This section treats 14 films that contain oxygen. The table gives their band gap, surface energy and electron affinity, each computed with PBE in Quantum ESPRESSO.

```
crystal,crystal structure,film,band gap (eV),surface energy (J/m²),electron affinity (eV)
Pb2ClOF(110),Cmme,10.6 Å,2.702,0.326,2.918
TaNbO5(010),Cm,3.9 Å,2.770,0.525,3.970
ZnCdO2(11-20),P3m1,3.4 Å,1.462,0.547,4.412
GaInCu2O4(11-20),P-3m1,8.0 Å,0.229,0.701,4.399
HfGeO4(100),Cmmm,13.2 Å,1.107,0.785,6.734
Ba2LaNbO6(010),C2/m,6.1 Å,2.232,0.828,2.348
TiO2(001),rutile,5.9 Å,2.719,0.864,4.162
LaYO3(11-20),P3m1,3.8 Å,2.908,0.882,1.553
ScAlO3(001),C2/m,12.8 Å,3.886,0.914,2.178
TaNO(001),C2/m,6.4 Å,1.966,1.070,4.038
ScAl3O6(10-10),P-3m1,10.9 Å,3.138,1.079,3.061
LaLuO3(001),Pnma,8.7 Å,3.213,1.121,1.988
MgZnO2(010),Cm,5.0 Å,2.135,1.134,3.514
Mg2ZnO3(010),C2/m,4.5 Å,0.925,1.848,3.997
```

ScAlO3(001) shows the largest band gap in the table (3.886 eV), while GaInCu2O4(11-20) shows the smallest (0.229 eV). A larger electron affinity tends to go with a smaller band gap in this table. TaNbO5(010) and Ba2LaNbO6(010) depart from the trend. With an electron affinity of 3.970 eV, TaNbO5(010) exceeds Ba2LaNbO6(010) (2.348 eV), yet the band gap of TaNbO5(010), 2.770 eV, is larger than that of Ba2LaNbO6(010), 2.232 eV. TaNbO5(010) and Mg2ZnO3(010) have nearly the same electron affinity, 3.970 eV and 3.997 eV, yet their band gap differs clearly: 2.770 eV against 0.925 eV.